For 15 crystals that contain silver, the minimum optical phonon frequency, maximum zone-centre phonon frequency without LO shift and mean nearest-neighbour distance were calculated with CHGNet 0.3.0 using the chgnet package. The results are tabulated below. Unlike the other columns, the mean atomic mass followed directly from the formula.

| crystal | min. optical phonon at Γ (cm⁻¹) | max. phonon at Γ, no LO shift (cm⁻¹) | mean atomic mass (u) | mean nearest-neighbour distance (Å) |
|---|---|---|---|---|
| MgAg3 (Cu3Au type) | 73 | 155 | 86.98 | 2.95 |
| ScInAg2 (Heusler) | 72 | 143 | 93.88 | 2.95 |
| MgInAg2 (Heusler) | 51 | 136 | 88.72 | 2.93 |
| ZnAg3 (Cu3Au type) | 79 | 156 | 97.25 | 2.90 |
| Ag3Pt (Cu3Au type) | 86 | 161 | 129.67 | 2.89 |
| CrAgSe2 (R3m) | -27 | 201 | 79.45 | 2.55 |
| GaAgSe2 (I-42d) | -27 | 166 | 83.88 | 2.52 |
| AgGaS2 (I-42d) | 35 | 272 | 60.43 | 2.38 |
| TaAgO3 (cubic perovskite) | -101 | 518 | 67.36 | 2.17 |
| InAg2SbO5 (P4mm) | 23 | 747 | 59.15 | 2.15 |
| NbInAg2O5 (P4mm) | -136 | 840 | 55.94 | 2.12 |
| InAgO3 (R3m) | 105 | 528 | 54.14 | 2.10 |
| TiAg2MoO6 (P4/mmm) | -214 | 734 | 45.56 | 2.07 |
| V2AgSbO6 (R3) | -177 | 641 | 42.75 | 1.98 |
| InAgMo2O8 (I-4) | 54 | 795 | 45.22 | 1.91 |

- The highest maximum zone-centre phonon frequency without LO shift in the table was found for NbInAg2O5, at 840 cm⁻¹. The lowest maximum zone-centre phonon frequency without LO shift was that of MgInAg2, at 136 cm⁻¹.
- A higher maximum zone-centre phonon frequency without LO shift tended to go with a smaller mean nearest-neighbour distance in this table.
- Against this tendency, the mean nearest-neighbour distance of NbInAg2O5 (2.12 Å) was larger than that of V2AgSbO6 (1.98 Å), even though NbInAg2O5 had the higher maximum zone-centre phonon frequency without LO shift (840 cm⁻¹ against 641 cm⁻¹).
- The mean maximum zone-centre phonon frequency without LO shift was 686 cm⁻¹ among the 7 crystals that contain oxygen and 174 cm⁻¹ among the rest.

Where the table gave a negative phonon frequency, that frequency was imaginary, and the structure was therefore not stable in this form.